The table gives calculated lattice parameter a and transverse speed of sound for 15 crystals of space group Cmmm that contain oxygen. The calculations were done in VASP at the PBEsol level. Only the mean atomic mass is not a calculated result here. It follows from the formula alone.

```
crystal    a (Å)  transverse speed of sound (km/s)  mean atomic mass (u)
NbBiO4      7.18                              2.91                 60.98
LuTaO4      6.85                              3.10                 69.99
HfSnO4      6.77                              3.46                 60.20
RuWO4       6.77                              3.56                 58.15
HfWO4       6.77                              2.84                 71.05
GePbO4      6.62                              2.54                 57.30
HfGeO4      6.50                              3.81                 52.52
NbMnO4      6.48                              3.80                 35.31
TiGeO4      6.40                              4.86                 30.75
ZrTi2SiO8   6.35                              5.06                 28.59
HfSiO4      6.33                              4.31                 45.10
RuGeO4      6.28                              4.11                 39.62
SiGeO4      6.06                              5.63                 27.45
TiSi3O8     6.03                              6.38                 21.68
Bi4TeSeO4   5.55                              1.97                110.65
```

Of all the crystals in the table, TiSi3O8 has the highest transverse speed of sound (6.38 km/s) and Bi4TeSeO4 the lowest (1.97 km/s). Most of the time, the crystals whose mean atomic mass is higher are the ones whose transverse speed of sound is lower. LuTaO4 and GePbO4 depart from this pattern. The mean atomic mass is higher for LuTaO4 (69.99 u) than for GePbO4 (57.30 u), yet the transverse speed of sound of LuTaO4, at 3.10 km/s, is higher than the 2.54 km/s found for GePbO4. In HfSiO4 4.31 km/s, HfGeO4 3.81 km/s, HfSnO4 3.46 km/s, only one element is replaced, each time by the one below it in the same group, and the transverse speed of sound keeps falling.